## Calculated elastic constant C12, volume per atom and elastic constant C13 of crystals that contain tin

Here are the calculated elastic constant C12, volume per atom and elastic constant C13 of 12 crystals that contain tin. Method: PET-OMat-S, run in UPET 0.3.1.

| crystal | C12 (GPa) | volume per atom (Å³) | C13 (GPa) |
|---|---|---|---|
| Si5SnC6 (R3) | 99.89 | 11.4 | 48.1 |
| Si2SnC3 (I-4m2) | 26.34 | 12.2 | 109.7 |
| MnCo2RuSn2 (P-3m1) | 114.38 | 14.8 | 109.0 |
| CdSnN2 (P-4m2) | 47.57 | 16.1 | 94.2 |
| CoCu2Sn (P-6m2) | 111.17 | 16.3 | 76.4 |
| CoCuPdSn (P3m1) | 103.79 | 16.7 | 75.9 |
| AgPd2Sn2 (P3m1) | 86.43 | 20.1 | 70.2 |
| CaSnS3 (R3m) | 54.09 | 23.1 | 26.9 |
| AgAuSn2 (P3m1) | 61.74 | 24.0 | 45.0 |
| InPdSn2 (P-3m1) | 50.63 | 24.9 | 38.7 |
| KNaSn7 (P3m1) | 27.18 | 31.2 | 24.5 |
| SiGeSn2Pb2 (P3m1) | 25.45 | 33.7 | 24.0 |

Crystals with a higher elastic constant C13 mostly have a smaller volume per atom. CdSnN2 and Si5SnC6 break the trend. With 94.2 GPa, the elastic constant C13 of CdSnN2 is higher than the 48.1 GPa of Si5SnC6. The volume per atom of CdSnN2 is larger, though: 16.1 Å³ against 11.4 Å³. The volume per atom is largest for SiGeSn2Pb2, with 33.7 Å³, and smallest for Si5SnC6, with 11.4 Å³.